# Crystals that contain oxygen: calculated band gap and volume per atom

Calculations with VASP at the r2SCAN-L level yielded the band gap and volume per atom reported below for 11 crystals that contain oxygen. The column of mean atomic masses is derived from the formulas and is not a result of the calculations.

| crystal | structure | band gap (eV) | volume per atom (Å³) | mean atomic mass (u) |
|---|---|---|---|---|
| MgO | rock salt | 5.37 | 9.22 | 20 |
| Si3GeO8 | Cmmm | 4.25 | 8.22 | 24 |
| Sc2ZnO4 | R3m | 2.93 | 12.31 | 31 |
| SnO2 | P6_322 | 2.24 | 23.79 | 50 |
| In2Ge2O7 | C2/m | 2.24 | 13.11 | 44 |
| SrSnO3 | R-3c | 2.12 | 13.42 | 51 |
| TiSnO4 | I4_1md | 1.86 | 11.39 | 38 |
| WO3 | P4/ncc | 1.23 | 13.63 | 58 |
| Ba2WMoO6 | Fm-3m | 0.00 | 13.60 | 65 |
| ZrO | P-62m | 0.00 | 12.95 | 54 |
| SrLaTi2O6 | I-42m | 0.00 | 12.09 | 42 |

In general, a larger band gap goes along with a lower mean atomic mass in this set. Not all pairs follow the trend. For SrSnO3, the band gap is larger than for SrLaTi2O6 (2.12 eV against 0.00 eV), while the mean atomic mass of SrSnO3 (51 u) is higher than that of SrLaTi2O6 (42 u).